Calculated density and volume per atom for crystals of space group P-6m2 that contain molybdenum

11 crystals of space group P-6m2 that contain molybdenum. Columns: density and volume per atom. Values calculated with PBE, run in VASP 6.6.1. Mean atomic mass is not a calculated result. It follows from the formula. Volumes from PBE tend to be slightly larger than measured ones, which makes the densities slightly too low.

```
crystal	mean atomic mass (u)	density (g/cm³)	volume per atom (Å³)
Li2Mo3Sb	70.58	3.19	36.7
CsZn4Mo	81.73	4.96	27.3
InMoSe3	89.54	5.43	27.4
Zr2BeMo3	79.89	5.92	22.4
VMoTe4	109.55	6.53	27.9
Nb3MoTe8	116.29	6.90	28.0
Cu5Mo	68.95	8.88	12.9
Cu3Mo	71.65	9.03	13.2
CuMo7	91.90	9.79	15.6
RuMo3	97.23	10.44	15.5
Ru5Mo	100.22	11.79	14.1
```

Range of density: from 3.19 g/cm³ for Li2Mo3Sb to 11.79 g/cm³ for Ru5Mo. In most rows a larger volume per atom goes with a lower density. Nb3MoTe8 and CsZn4Mo go against the trend. Volume per atom: 28.0 Å³ and 27.3 Å³. Density: 6.90 g/cm³ and 4.96 g/cm³, so the density of Nb3MoTe8 is higher. The mean atomic mass of Nb3MoTe8 is 116.29 u, that of CsZn4Mo is 81.73 u. This is why Nb3MoTe8 ends up denser than CsZn4Mo despite its larger volume per atom. Crystals that contain copper: 3, mean density 9.23 g/cm³. All others: mean 6.89 g/cm³.